**Table of band gaps for crystals of two elements**

The table lists 12 crystals of two elements together with their band gaps, calculated with SCAN in GPAW. The structures used here are those obtained earlier by relaxation with PBE+D3(BJ). No calculation enters the mean atomic mass, which is given by the formula of each crystal.

| crystal | structure | mean atomic mass (u) | band gap (eV) |
|---|---|---|---|
| Li2As3 | C2/m | 47.73 | 0.73 |
| SnS2 | P6_3mc | 60.94 | 1.33 |
| Se2S | C2 | 63.33 | 1.17 |
| ZnSe | P6_222 | 72.18 | 1.17 |
| GaSe | P6_3mc | 74.35 | 1.18 |
| WS2 | R3m | 82.65 | 1.05 |
| MoSe2 | P6_3/mmc | 84.63 | 0.86 |
| WAs2 | I4/mmm | 111.23 | 0.00 |
| WSe2 | P6_3/mmc | 113.93 | 1.03 |
| NbTe2 | CdI2 type | 116.04 | 0.00 |
| InTe | R3m | 121.21 | 0.40 |
| PtTe2 | CdI2 type | 150.09 | 0.00 |

- Averaged over the 3 crystals that contain tellurium, the band gap is 0.13 eV, compared with 0.95 eV for the others.
- The band gap and the mean atomic mass tend to move in opposite directions across the table.
- A counterexample is provided by GaSe and Li2As3. The band gap is 1.18 eV for GaSe and 0.73 eV for Li2As3, so that of GaSe is larger. The mean atomic mass is 74.35 u for GaSe and 47.73 u for Li2As3, so that of GaSe is higher.